In a series of unnamed-code calculations with PBE, the mean nearest-neighbour distance, electron affinity and ionisation energy were determined for 9 films that contain scandium, and the table summarizes the outcome.

| crystal | crystal structure | film | mean nearest-neighbour distance (Å) | electron affinity (eV) | ionisation energy (eV) |
|---|---|---|---|---|---|
| YScN2(001) | – | 9 Å, Y at the surface | 2.2510 | 2.15 | 2.22 |
| Sc2SeC(11-20) | R3m | 11.4 Å | 2.2502 | 2.42 | 3.49 |
| ScN(001) | rock salt | 6.8 Å | 2.1993 | 3.32 | 3.51 |
| CuScO2(11-20) | P6_3/mmc | 8.1 Å | 1.8914 | 2.08 | 4.25 |
| ScInN2(11-20) | R-3m | 6.5 Å | 2.1324 | 4.22 | 4.28 |
| Sc3Al2N5(100) | C2/m | 3.5 Å | 1.9932 | 3.93 | 4.82 |
| Y2ScAlO6(11-20) | P-6m2 | 7.1 Å | 1.9759 | 1.90 | 5.11 |
| ScInO3(11-20) | R3c | 5.5 Å | 2.0429 | 4.54 | 6.48 |
| ScPO4(100) | I-4 | 5.7 Å | 1.6206 | 2.99 | 7.75 |

As a rule, though not without exceptions, the crystals with a larger mean nearest-neighbour distance are those with a lower ionisation energy. An exception to the trend appears when ScInO3(11-20) is compared with CuScO2(11-20). The mean nearest-neighbour distance of ScInO3(11-20), 2.0429 Å, is larger than that of CuScO2(11-20), 1.8914 Å, and still its ionisation energy is higher, 6.48 eV against 4.25 eV. Within the table, YScN2(001) has the largest mean nearest-neighbour distance, at 2.2510 Å, while ScPO4(100) has the smallest, at 1.6206 Å.